## Band gaps across crystals that contain sulfur, computed values

For 15 crystals that contain sulfur we computed the band gaps with G0W0@PBE in VASP 6.6.1, and the results are collected in the table. The crystal structures were relaxed beforehand with PBE, a different method from the one used for these values. The mean atomic mass in the table is not a result of the calculations but follows directly from the formula.

\begin{tabular}{lrr}
\hline
crystal & mean atomic mass (u) & band gap (eV) \\
\hline
Cu3AgSO (R3m) & 57.8 & 1.79 \\
MgS (P6\_3mc) & 28.2 & 4.93 \\
Pb2SeS (P4/mmm) & 131.4 & 0.65 \\
CdS (zinc blende) & 72.2 & 1.78 \\
LiNbS2 (P6\_3/mmc) & 41.0 & 1.06 \\
SiS2 (I-42d) & 30.7 & 4.61 \\
Pb2SeS (Pmm2) & 131.4 & 0.91 \\
ZrS2 (P4\_2/nmc) & 51.8 & 1.53 \\
Ca2ZrHfS6 (R3) & 54.2 & 2.66 \\
Al3GaS6 (R3) & 34.3 & 2.79 \\
Tl3AsSe2S (Cm) & 125.4 & 1.45 \\
GeS (R3m) & 52.3 & 0.59 \\
KYS2 (R-3m) & 48.0 & 3.85 \\
ScAlGaInS6 (R3) & 44.9 & 2.56 \\
Cu3AuSO (R3m) & 72.6 & 1.76 \\
\hline
\end{tabular}

The band gap spans the range from 0.59 eV for GeS to 4.93 eV for MgS. The band gap and the mean atomic mass broadly run against each other here. Where the band gap is larger, the mean atomic mass is mostly lower. The tendency does not hold for Cu3AgSO and LiNbS2. The band gap of Cu3AgSO is larger, 1.79 eV compared with 1.06 eV, but its mean atomic mass, 57.8 u, is higher than that of LiNbS2, 41.0 u.